The following table gives the work function and maximum atomic spin moment for 11 single layers. The values are results of PBE calculations run in SIESTA 5.4.2.

\begin{tabular}{lrr}
\hline
crystal & work function (eV) & max. spin moment of an atom (μB) \\
\hline
FeBr2 & 5.1 & 3.57 \\
Cr3PtSe8 & 5.6 & 2.60 \\
FeI2 & 4.7 & 3.52 \\
Cr2SeS2 & 5.2 & 3.04 \\
TiNbS4 & 6.0 & 0.50 \\
Ni2CuI6 & 5.4 & 1.19 \\
TiVO4 & 6.3 & 0.97 \\
V3CrCl4O4 & 5.4 & 2.92 \\
Cr3CoS4Br4 & 5.7 & 2.85 \\
CrPt3Se8 & 5.6 & 2.73 \\
CrSe2 & 5.6 & 2.49 \\
\hline
\end{tabular}

The maximum atomic spin moment ranges from 0.50 μB for TiNbS4 to 3.57 μB for FeBr2. The data suggest an inverse link between maximum atomic spin moment and work function, in the sense that a smaller work function is mostly found together with a larger maximum atomic spin moment. A counterexample is provided by Cr3CoS4Br4 and Ni2CuI6. The former has the larger maximum atomic spin moment, 2.85 μB as opposed to 1.19 μB, but the larger work function, 5.7 eV as opposed to 5.4 eV.